Mean nearest-neighbour distance and effective hole mass of sheets that contain sulfur

For 11 sheets that contain sulfur, the mean nearest-neighbour distance and effective hole mass listed here come from calculations with r2SCAN+D3(BJ), carried out in VASP.

```
crystal             form  mean nearest-neighbour distance (Å)  hole mass (mₑ)
Sn2Se3S         3 layers                                 2.65           0.391
GaS             2 layers                                 2.33           4.846
ZrS2            5 layers                                 2.56           2.757
W2SeS3      single layer                                 2.42           0.406
Hf3SeS5         3 layers                                 2.55           0.273
Sn2SeS3         3 layers                                 2.59           0.477
WS2             4 layers                                 2.41           0.672
InS             2 layers                                 2.52           4.877
GaIn3Se3S       2 layers                                 2.54           2.771
Sb4Te4SeS       2 layers                                 2.87           0.692
TiPt2Se4S2      2 layers                                 2.44           0.362
```

No consistent relation between the effective hole mass and the mean nearest-neighbour distance emerges from these values. At one end of the range stands InS, whose effective hole mass of 4.877 mₑ is the largest here. At the other end is Hf3SeS5, with 0.273 mₑ.